### Table of change in volume per atom and distance to the site's neighbours for point defects in crystals that contain aluminium

Listed are 21 point defects in crystals that contain aluminium. For each, change in volume per atom and distance to the site's neighbours were calculated with PBE, using GPAW 26.7.0.

```
crystal	crystal structure	defect	change in volume (%)	mean distance to neighbours (Å)
Nb4AlC3	P6_3/mmc	25% Zn	-0.2	3.006
Nb2AlC	P6_3/mmc	Ga-doped, cell of 32 atoms	-0.1	2.990
Al10WMo	P312	3.33% Pb	2.2	2.905
V2AlC	P6_3/mmc	Zn-doped, cell of 32 atoms	0.1	2.830
AlGa4InSb6	P3m1	Hg-doped, cell of 36 atoms	0.8	2.807
Al2In2Sb2AsP	Pmm2	25% Sn	4.0	2.782
Al3Ni	Pnma	8.33% Ga	0.3	2.748
BaZrAl4Ge4	P2/m	25% In	4.7	2.731
Al3CuRu	I4mm	Ge-doped, cell of 25 atoms	0.7	2.711
AlCu3	P4/mmm	Cd-doped, cell of 32 atoms	1.6	2.693
AlIn2As3	I-4m2	Hg-doped, cell of 30 atoms	1.5	2.686
AlGa3InAs5	R3m	Sn-doped, cell of 30 atoms	2.6	2.686
AlGaSbAs	Pm	25% Ge	1.0	2.640
AlInSbP	R3m	25% S	2.0	2.639
BaAlGe	P-6m2	Ga-doped, +2.25% biaxial strain in the (0001) plane, cell of 24 atoms	-0.2	2.600
AlGa2InSb4	P3m1	As-doped, cell of 32 atoms	-1.4	2.573
AlInP2	P-4m2	12.5% Ge	1.9	2.546
AlAs	zinc blende	12.5% Zn	-0.2	2.470
Ti3NbAl2C2	P3m1	12.5% Ge	3.6	2.355
Al4C3	R-3m	Cd-doped, cell of 28 atoms	2.5	2.124
Al3Ga2InAs6	Cm	C-doped, cell of 24 atoms	-4.9	2.117
```

Change in volume per atom ranges from −4.9 % for C-doped Al3Ga2InAs6 to 4.7 % for BaZrAl4Ge4 with 25% In. In this table, change in volume per atom does not follow distance to the site's neighbours in any clear way. Cd-doped Al4C3 and C-doped Al3Ga2InAs6 have nearly the same distance to the site's neighbours (2.124 Å and 2.117 Å) but clearly different change in volume per atom (2.5 % and −4.9 %).